**The densities of states near the Fermi level of crystals that contain ruthenium as calculated**

The densities of states near the Fermi level shown in the table for 18 crystals that contain ruthenium are not measured but computed, using LDA as implemented in VASP 6.6.1. It should be kept in mind that the geometries come from a prior relaxation with r2SCAN. The mean atomic mass requires no calculation of the crystal at all, since it follows from the formula.

```
crystal             mean atomic mass (u)  DOS within 0.2 eV of the Fermi level (states/eV per atom)
PdRuSiGe (P2_1)                       77                                                       0.16
BaSrRu2O6 (P4/mmm)                    52                                                       0.69
V2IrRuO6 (R3)                         49                                                       0.65
IrRu (R-3m)                          147                                                       0.92
Sr2HfRuO6 (I4/m)                      55                                                       0.33
Sr2ZrRuO6 (I4/m)                      46                                                       0.32
Zr3Ru2MoSi3 (Amm2)                    73                                                       0.36
SrTiRu2O6 (P4/mmm)                    43                                                       0.90
ZrRu2N3 (P-3m1)                       56                                                       0.68
GaRu3 (I4/mmm)                        93                                                       1.18
SrRuO3 (I4/mcm)                       47                                                       0.72
Al4NiPt2Ru (Cmmm)                     82                                                       0.34
Ti2RuMoN2 (Imm2)                      53                                                       0.40
SrRuO3 (Imma)                         47                                                       0.73
V2CoRuO6 (R3)                         36                                                       0.61
Ru5Si4Ge (R-3m)                       69                                                       0.15
Al4CuRu (I422)                        45                                                       0.49
RuO2 (rutile)                         44                                                       0.61
```

No clear trend emerges when the mean atomic mass is set against the density of states near the Fermi level for the crystals listed here.